Crystals that contain zinc: formation energy, band gap and density

Here are 15 crystals that contain zinc with their formation energy, band gap and density. The values come from PW91 calculations run in SIESTA 5.4.2.

\begin{tabular}{lrrrr}
\hline
crystal & structure & formation energy (eV/atom) & band gap (eV) & density (g/cm³) \\
\hline
ZnCdO2 & P4/mmm & -1.208 & 0.000 & 7.2 \\
Zn3CdO4 & P3m1 & -1.481 & 0.262 & 5.9 \\
Mg2Zn2HgO5 & R3m & -1.719 & 0.165 & 5.7 \\
MgSc4ZnO8 & F-43m & -3.246 & 3.610 & 3.9 \\
ZnSiN2 & P-6m2 & 0.268 & 0.000 & 4.2 \\
Zn3P2 & Pn-3m & 0.044 & 0.000 & 4.5 \\
CdZnS2 & R3m & -0.748 & 1.373 & 4.3 \\
ZrTiZn2O6 & C2/m & -2.524 & 2.375 & 4.7 \\
LaZnPt2 & P4/mmm & -0.699 & 0.000 & 12.6 \\
Mg5Zn3S8 & R3m & -1.207 & 0.777 & 3.4 \\
Sr3Zn6Sb5As & P31m & -0.502 & 0.000 & 5.5 \\
MgZnGa4O8 & F-43m & -2.002 & 2.580 & 5.4 \\
YZn2Cu & Heusler & -0.282 & 0.000 & 7.1 \\
MgZnO2 & C2 & -2.120 & 1.938 & 4.1 \\
ScZnAlO4 & R3m & -2.948 & 3.312 & 4.3 \\
\hline
\end{tabular}

The 8 crystals that contain oxygen have a mean band gap of 1.780 eV. The rest come to 0.307 eV. Broadly, the crystals with a larger band gap are the ones with a lower formation energy, though there are exceptions. CdZnS2 and Mg2Zn2HgO5 go against it. The band gap of CdZnS2 is larger than that of Mg2Zn2HgO5 (1.373 eV and 0.165 eV), but the formation energy of CdZnS2 is higher: -0.748 eV/atom compared with -1.719 eV/atom.